## Crystals of space group P4mm that contain platinum compared by net spin moment per atom, density of states near the Fermi level and degree of spin polarisation near the Fermi level

The table below lists the calculated net spin moment per atom, density of states near the Fermi level and degree of spin polarisation near the Fermi level of 7 crystals of space group P4mm that contain platinum. All values were obtained with PBEsol in FLEUR.

| crystal | net moment per atom (μB) | DOS within 0.2 eV of the Fermi level (states/eV per atom) | degree of spin polarisation (%) |
|---|---|---|---|
| CoNi3Pt4 | 0.648 | 1.345 | 51 |
| MnNi3Pt4 | 0.741 | 1.444 | 19 |
| FeNi3Pt4 | 0.776 | 1.185 | 43 |
| Fe2Ni3Pt3 | 1.151 | 0.890 | 55 |
| MnFeCo3Pt3 | 1.389 | 1.108 | 5 |
| MnFe6PdPt2 | 1.651 | 0.887 | 13 |
| MnFeNiPt | 1.836 | 0.757 | 35 |

The largest net spin moment per atom in the table belongs to MnFeNiPt (1.836 μB), the smallest to CoNi3Pt4 (0.648 μB). The table points to an inverse tendency: the net spin moment per atom mostly declines as the density of states near the Fermi level grows. One departure from the rule concerns MnNi3Pt4 and CoNi3Pt4. Although MnNi3Pt4 has the higher density of states near the Fermi level (1.444 states/eV per atom, compared with 1.345 states/eV per atom), its net spin moment per atom of 0.741 μB is larger than the 0.648 μB of CoNi3Pt4. A close match in density of states near the Fermi level does not guarantee a close match in net spin moment per atom. Fe2Ni3Pt3 and MnFe6PdPt2 lie at 0.890 states/eV per atom and 0.887 states/eV per atom in the one, yet at 1.151 μB and 1.651 μB in the other. Separating out the 4 crystals that contain manganese gives an average net spin moment per atom of 1.404 μB for this group and 0.858 μB for all others.